In this example, Quantum ESPRESSO and PBE were used to calculate the electron affinity and minimum direct gap for 13 films with (010) faces that contain oxygen, and the results are collected in the table below.

| crystal | crystal structure | film | electron affinity (eV) | minimum direct gap (eV) |
|---|---|---|---|---|
| SiCO4(010) | Cc | 3.9 Å | 2.199 | 6.1 |
| Li2ZrO3(010) | C2/c | 13.6 Å | 2.463 | 3.0 |
| ZrTiPb2O6(010) | Amm2 | 8.0 Å | 2.512 | 2.7 |
| Y2O3(010) | Pbcn | 5.8 Å | 2.668 | 2.8 |
| La2MgTiO6(010) | P2_1/c | 8.5 Å | 2.692 | 3.1 |
| ZrO2(010) | – | 10 Å, O at the surface | 3.771 | 3.3 |
| CaTi2O5(010) | Pmmn | 11.8 Å | 3.794 | 3.3 |
| AlIn2Cu3O6(010) | C2/m | 9.6 Å | 3.917 | 0.3 |
| MgTiCu2O4(010) | C2/m | 7.6 Å | 4.097 | 0.5 |
| Pb2O3(010) | P2_1/c | 8.6 Å | 4.304 | 1.1 |
| SiO2(010) | – | 9 Å, O at the surface | 4.935 | 1.7 |
| MgZn4CdO6(010) | Cm | 10.0 Å | 4.990 | 1.4 |
| Si4SeO7(010) | – | 9 Å, Se at the surface | 5.005 | 0.7 |

One trend stands out: when the minimum direct gap is larger, the electron affinity is in most cases smaller. Not every pair follows it. Compare CaTi2O5(010) and ZrTiPb2O6(010): the minimum direct gap of CaTi2O5(010) is 3.3 eV, that of ZrTiPb2O6(010) is 2.7 eV, but for the electron affinity we find 3.794 eV for CaTi2O5(010) and 2.512 eV for ZrTiPb2O6(010), so the electron affinity of CaTi2O5(010) is larger. Looking down the column, SiCO4(010) has the largest minimum direct gap in the table (6.1 eV), while AlIn2Cu3O6(010) has the smallest (0.3 eV).